Band gaps of crystals with the rock-salt structure

The following table contains calculated values: the band gaps of 10 crystals with the rock-salt structure, obtained with HSEsol in the unnamed code. The crystal structures had been relaxed with PBEsol before these calculations. The mean atomic mass follows from the formula and is therefore not a calculated result.

```
crystal  band gap (eV)  mean atomic mass (u)
HoBi              0.00                   187
TbBi              0.00                   184
YN                0.98                    51
ZnO               2.62                    41
MgO               6.42                    20
DyBi              0.00                   186
FeO               0.00                    36
LaBi              0.00                   174
KF                8.20                    29
RbF               7.58                    52
```

A tendency can be seen in the table: a higher mean atomic mass mostly comes with a smaller band gap. Not every pair follows this pattern. For RbF the mean atomic mass is 52 u and for FeO it is 36 u, so RbF has the higher mean atomic mass, yet the band gap of RbF, 7.58 eV, is larger than the 0.00 eV of FeO.